### Exercise on films with (11-20) faces: band gap, surface energy and electron affinity

We start from 11 films with (11-20) faces. For each of them the table gives the band gap, surface energy and electron affinity, calculated at the PBEsol level with VASP.

\begin{tabular}{lrrrrr}
\hline
crystal & crystal structure & film & band gap (eV) & surface energy (J/m²) & electron affinity (eV) \\
\hline
CdHg2Se3(11-20) & P3m1 & 6.5 Å & 0.891 & 0.270 & 4.5 \\
GaP(11-20) & wurtzite & 11.5 Å & 1.416 & 0.783 & 4.0 \\
InBAs2(11-20) & P3m1 & 7.5 Å & 0.407 & 0.132 & 4.3 \\
ScInO3(11-20) & P3m1 & 11.8 Å & 2.144 & 1.300 & 3.1 \\
AlInSbP(11-20) & P3m1 & 6.4 Å & 0.709 & 0.584 & 4.4 \\
MgCd2S3(11-20) & P3m1 & 8.2 Å & 2.119 & 0.482 & 4.1 \\
Zn4CdSeS4(11-20) & R3m & 5.8 Å & 2.131 & 0.476 & 3.8 \\
SrCd2Sb2(11-20) & P-3m1 & 9.4 Å & 0.673 & 0.526 & 3.3 \\
MgTe(11-20) & wurtzite & 6.8 Å & 2.672 & 0.359 & 3.1 \\
LaAgO2(11-20) & R-3m & 3.8 Å & 2.816 & 0.640 & 1.9 \\
CsKBr2(11-20) & P-3m1 & 7.1 Å & 3.881 & 0.192 & 1.6 \\
\hline
\end{tabular}

Crystals with a larger electron affinity mostly have a smaller band gap, although this is a tendency rather than a strict rule. The tendency does not hold for MgCd2S3(11-20) and SrCd2Sb2(11-20). The electron affinity of MgCd2S3(11-20) is larger, 4.1 eV against 3.3 eV, but its band gap, 2.119 eV, is larger than that of SrCd2Sb2(11-20), 0.673 eV. No crystal in the table exceeds CdHg2Se3(11-20) in electron affinity (4.5 eV), and none falls below CsKBr2(11-20) (1.6 eV).